Calculated mean nearest-neighbour distance, bulk modulus, maximum zone-centre phonon frequency without LO shift and formation energy for crystals that contain tin

This table contains 16 crystals that contain tin with their mean nearest-neighbour distance, bulk modulus, maximum zone-centre phonon frequency without LO shift and formation energy, calculated with PBEsol in the unnamed code. Whether each crystal can be synthesised is not determined by calculations of this kind, and some of them are hypothetical.

| crystal | structure | mean nearest-neighbour distance (Å) | bulk modulus (GPa) | max. phonon at Γ, no LO shift (cm⁻¹) | formation energy (eV/atom) |
|---|---|---|---|---|---|
| Sn5Te4Se | I4/mmm | 3.0680 | 48 | 127 | −0.311 |
| CdAg5Sn2 | Pmm2 | 2.9250 | 90 | 159 | −0.035 |
| Sn3TeSeS | P3m1 | 2.9552 | 54 | 191 | −0.394 |
| NiPt2Sn | P4/mmm | 2.7635 | 217 | 199 | −0.375 |
| Cu2AgSn | Cmcm | 2.6781 | 117 | 200 | 0.024 |
| Ni3Sn2Bi2 | C2/m | 2.6262 | 100 | 204 | −0.117 |
| NiSn2 | P-3m1 | 2.5752 | 78 | 205 | −0.099 |
| CdSn5S6 | C2/m | 2.7685 | 59 | 228 | −0.472 |
| CaRu4Sn6 | I-42m | 2.6500 | 123 | 266 | −0.286 |
| Ge11Sn | P3m1 | 2.4773 | 64 | 278 | 0.038 |
| Si2Ge3Sn | Imm2 | 2.4298 | 70 | 397 | 0.043 |
| GeSn4C3 | P-4m2 | 2.2594 | 102 | 564 | 0.735 |
| Si5Sn2C | Cmm2 | 2.2002 | 87 | 571 | 0.339 |
| MgSnN2 | P3m1 | 2.0461 | 122 | 662 | −0.318 |
| Sr4GeSnO8 | C2/m | 2.0811 | 126 | 770 | −2.505 |
| Si2GeSnO8 | C2 | 1.6664 | 14 | 1070 | −2.160 |

There is no evident relation between formation energy and mean nearest-neighbour distance among these crystals. Formation energy ranges from −2.505 eV/atom for Sr4GeSnO8 to 0.735 eV/atom for GeSn4C3.